This table shows the electron affinity, minimum direct gap and ionisation energy of 6 films that contain calcium. None of the values is measured: all were calculated in SIESTA with LDA. These calculations start from structures that had been relaxed with PBEsol, not with the method used for the values themselves.

```
crystal	crystal structure	film	electron affinity (eV)	minimum direct gap (eV)	ionisation energy (eV)
Ca2Si2As3Br3(010)	Cm	8.2 Å	4.39	1.12	5.51
Rb2CaHfSe4(010)	C2/m	10.1 Å	3.78	0.20	3.98
CaAl2Si2(11-20)	P-3m1	8.3 Å	3.48	0.81	3.81
CaAlAs(11-20)	P3m1	9.9 Å	3.30	0.61	3.64
CaLiP(10-10)	P-62m	12.0 Å	1.40	1.20	2.59
CaMg3Si2(111)	–	15 Å, Ca at the surface	0.40	0.51	0.91
```

In this table the order by ionisation energy matches the order by electron affinity without a single exception. The electron affinity ranges from 0.40 eV for CaMg3Si2(111) to 4.39 eV for Ca2Si2As3Br3(010).